Here are the work function and mean nearest-neighbour distance for 18 films that contain titanium. All values were calculated with PBEsol, using Quantum ESPRESSO.

```
crystal             crystal structure                     film  work function (eV)  mean nearest-neighbour distance (Å)
TiCuO2(11-20)                    R-3m                    7.3 Å                 3.2                               1.8809
TiW4(010)                        Fmmm                    9.0 Å                 4.9                               2.6808
TiNbN2(001)                  I4_1/amd                    4.3 Å                 3.0                               2.1160
TiVS2(010)                          –  12 Å, Ti at the surface                 3.0                               2.3195
TiB2(11-20)                    P6/mmm                    9.1 Å                 4.6                               1.9252
Ti3Sn(001)                       Cmcm                    7.0 Å                 4.3                               2.7824
HfTiN2(11-20)                   P-6m2                    6.1 Å                 3.9                               2.0312
Hf2Ti2C3N(11-20)                 R-3m                    4.7 Å                 3.8                               2.1375
TiNb3Al2Ru6(10-10)              P-3m1                    7.5 Å                 4.1                               2.5363
ZrTiNbN3(010)                    Imm2                    8.8 Å                 2.7                               2.1212
TiTaSi2(010)                        –   8 Å, Ta at the surface                 4.0                               2.6181
Ti2SiGe(010)                     C2/m                    7.3 Å                 4.0                               2.5786
Ti2NbAl3(10-10)                 P-3m1                   11.7 Å                 4.1                               2.6497
TiIrSi2(010)                   P2_1/m                    8.0 Å                 4.8                               2.4073
Ti4C3N(11-20)                    R-3m                    4.5 Å                 4.0                               2.0861
TiSi(010)                        Cmmm                   10.3 Å                 3.7                               2.6216
TiIrO4(100)                      Cmmm                    9.6 Å                 5.9                               1.9217
TiNbCu2(110)                     P4mm                    4.4 Å                 4.3                               2.5347
```

Ti3Sn(001) has the largest mean nearest-neighbour distance in the table, 2.7824 Å, and TiCuO2(11-20) the smallest, 1.8809 Å. I don't see a clear connection between the work function and the mean nearest-neighbour distance in these results.